Each row is one of 9 point defects in crystals that contain iron. The columns give the distance to the site's neighbours and change in volume per atom. These are calculated values (PET-MAD-S 1.6, UPET 0.3.1).

<table>
<tr><th>crystal</th><th>crystal structure</th><th>defect</th><th>mean distance to neighbours (Å)</th><th>change in volume (%)</th></tr>
<tr><td>FeSi</td><td>CsCl type</td><td>As-doped, cell of 32 atoms</td><td>2.3765</td><td>1.202</td></tr>
<tr><td>HfCrFe2</td><td>P4/mmm</td><td>12.5% Zr</td><td>2.8125</td><td>0.174</td></tr>
<tr><td>Zr2FeRuSe2</td><td>R3m</td><td>25% As</td><td>2.7961</td><td>0.339</td></tr>
<tr><td>LiFeP</td><td>P4/nmm</td><td>25% Sb</td><td>2.4722</td><td>9.049</td></tr>
<tr><td>TiFe2Sn</td><td>Heusler</td><td>25% Al</td><td>2.5258</td><td>-2.349</td></tr>
<tr><td>FeTe2</td><td>Pnnm</td><td>25% Co</td><td>2.5835</td><td>0.585</td></tr>
<tr><td>Be5Al4Fe2</td><td>C2/m</td><td>Zn-doped, cell of 33 atoms</td><td>2.2750</td><td>1.850</td></tr>
<tr><td>SrFe2As2</td><td>I4/mmm</td><td>10% Sn</td><td>2.4821</td><td>1.339</td></tr>
<tr><td>Zr2Fe</td><td>I4/mcm</td><td>Mn-doped, cell of 24 atoms</td><td>2.7409</td><td>0.202</td></tr>
</table>

HfCrFe2 with 12.5% Zr has the largest distance to the site's neighbours in the table, with 2.8125 Å. Zn-doped Be5Al4Fe2 has the smallest distance to the site's neighbours, with 2.2750 Å. As a rule, a larger distance to the site's neighbours comes with a smaller change in volume per atom. There may be exceptions.

Take Zr2FeRuSe2 with 25% As and TiFe2Sn with 25% Al. The distance to the site's neighbours of Zr2FeRuSe2 with 25% As is larger (2.7961 Å vs. 2.5258 Å), but its change in volume per atom is larger (0.339 % vs. -2.349 %). This goes against the trend. Compare LiFeP with 25% Sb and SrFe2As2 with 10% Sn. The distance to the site's neighbours is nearly equal (2.4722 Å and 2.4821 Å). The change in volume per atom, however, is 9.049 % and 1.339 %.